## Crystals of three elements and their calculated minimum direct gaps

Calculated values of the minimum direct gaps are reported for 14 crystals of three elements. VASP 6.6.1 was used throughout, with r2SCAN as the method. Prior to these calculations, all structures were relaxed at the PBEsol level. The values of the mean atomic mass follow from the formula of each crystal and are not computed quantities.

| crystal | structure | minimum direct gap (eV) | mean atomic mass (u) |
|---|---|---|---|
| Sc2HfO5 | Cmc2_1 | 5.32 | 44 |
| Al3NO3 | R-3m | 4.93 | 20 |
| Y3ScO6 | P3m1 | 4.67 | 41 |
| TiSi5N8 | I-4 | 3.11 | 21 |
| Li4AgF5 | I4/mmm | 3.08 | 23 |
| HfP2S6 | Fdd2 | 2.72 | 48 |
| AlBiO4 | I-4 | 2.43 | 50 |
| MgZnTe2 | Cm | 2.14 | 86 |
| Zn2Sn3O8 | C2/m | 2.02 | 47 |
| MgZn2Te3 | P3m1 | 1.98 | 90 |
| AgSbF4 | Cmmm | 1.92 | 51 |
| Mg3FeS8 | R-3 | 1.46 | 32 |
| Ba3Zr2S7 | I4/mmm | 1.04 | 68 |
| AlGaTe3 | Cm | 0.79 | 96 |

On the whole, crystals with a higher mean atomic mass are found to have a smaller minimum direct gap. This tendency does not hold for AlBiO4 and Mg3FeS8. Although AlBiO4 has the higher mean atomic mass of the two (50 u against 32 u), its minimum direct gap, 2.43 eV, is larger than that of Mg3FeS8, 1.46 eV.

For the 5 crystals that contain oxygen, the minimum direct gap averages 3.87 eV, against 2.03 eV for all other entries. Among the crystals considered, Sc2HfO5 has the largest minimum direct gap, at 5.32 eV, while the smallest minimum direct gap, 0.79 eV, is obtained for AlGaTe3.